## Current results on minimum direct gaps for crystals of two elements

The table below lists the minimum direct gaps I have calculated so far for 14 crystals of two elements, using HSE06 in VASP 6.6.1. For the structures I used geometries previously relaxed with PBE+D3(BJ). Mean atomic masses follow from the formulas alone. They are not output of the calculations.

| crystal | structure | mean atomic mass (u) | minimum direct gap (eV) |
|---|---|---|---|
| MgCl2 | Ibam | 31.7 | 6.36 |
| TiCl4 | C2/c | 37.9 | 3.75 |
| ZrS2 | CdI2 type | 51.8 | 2.29 |
| GeP | C2/m | 51.8 | 0.92 |
| SiSe2 | I-42d | 62.0 | 3.11 |
| SiSe2 | Ibam | 62.0 | 2.75 |
| InN | zinc blende | 64.4 | 0.44 |
| Sb2S3 | Pnma | 67.9 | 1.73 |
| HfS3 | P2_1/m | 68.7 | 1.98 |
| ZnSe | P6_222 | 72.2 | 1.78 |
| BeI2 | Ibam | 87.6 | 4.93 |
| CuI | wurtzite | 95.2 | 2.71 |
| Bi2S3 | Pnma | 102.8 | 1.87 |
| ScI3 | P-31m | 106.4 | 3.12 |

In this table, the minimum direct gap and the mean atomic mass show no clear connection. The minimum direct gap of SiSe2 (I-42d), 3.11 eV, is close to that of ScI3, 3.12 eV. The mean atomic mass is not, since I get 62.0 u and 106.4 u. Among these results, InN has the smallest minimum direct gap (0.44 eV) and MgCl2 the largest minimum direct gap (6.36 eV).